## Density, mean nearest-neighbour distance and formation energy of crystals of space group P3m1

The table below lists the density, mean nearest-neighbour distance and formation energy of 13 crystals of space group P3m1, calculated with PET-OMat-S+D3(BJ) in UPET. Keep in mind that the mean atomic mass comes straight from the formula, not from the calculations.

| crystal | mean atomic mass (u) | density (g/cm³) | mean nearest-neighbour distance (Å) | formation energy (eV/atom) |
|---|---|---|---|---|
| ZrPCl | 52.5 | 3.8 | 2.5743 | -1.2439 |
| TiSnS4 | 49.1 | 3.9 | 2.4973 | -0.9399 |
| Al4Se3S | 47.1 | 3.3 | 2.4201 | -0.7076 |
| Al4SeS3 | 35.4 | 2.6 | 2.3481 | -0.8442 |
| Ga3InS4 | 56.5 | 4.2 | 2.3957 | -0.6706 |
| Al2GaSb2P | 66.4 | 4.3 | 2.5060 | -0.1617 |
| Al3As2N | 40.8 | 3.7 | 2.1724 | -0.4082 |
| Be2AsI | 55.0 | 4.4 | 2.2492 | -0.1500 |
| GaIn5N6 | 60.7 | 6.7 | 2.1117 | -0.1052 |
| Ga3InTeSe3 | 86.1 | 5.3 | 2.5489 | -0.4301 |
| Be3CdS4 | 33.5 | 3.4 | 2.1246 | -0.9243 |
| La3Sc2InN6 | 58.8 | 6.6 | 2.4050 | -1.3000 |
| ZrSn2Se2S4 | 68.3 | 4.9 | 2.6080 | -0.8325 |

Crystals with a higher mean atomic mass mostly have a higher density as well. It does not hold for Al2GaSb2P and La3Sc2InN6. Here the crystal with the higher mean atomic mass, Al2GaSb2P (66.4 u against 58.8 u), is also the one whose density is lower (4.3 g/cm³ against 6.6 g/cm³). Al2GaSb2P is the less dense of the two even though its atoms are heavier. The reason is that they take up more room: 25.826 Å³ per atom against 14.757 Å³ for La3Sc2InN6. Since density is mean atomic mass over volume per atom, the extra volume more than offsets the extra mass. Ga3InTeSe3 and GaIn5N6 are a further exception. Ga3InTeSe3 has the higher mean atomic mass (86.1 u against 60.7 u), yet its density is lower (5.3 g/cm³ against 6.7 g/cm³). The atoms in Ga3InTeSe3 are spread over more space than those in GaIn5N6, with 27.002 Å³ per atom against 15.054 Å³. That is why Ga3InTeSe3 ends up less dense despite its heavier atoms, since density is mean atomic mass over volume per atom. Of all the crystals listed, GaIn5N6 comes out with the highest density (6.7 g/cm³), while Al4SeS3 has the lowest (2.6 g/cm³). On average, the density comes to 5.7 g/cm³ for the 4 crystals that contain indium and to 3.8 g/cm³ for the remaining ones.

Whether all of these crystals can be made is not something these calculations show. A few of them exist only on paper.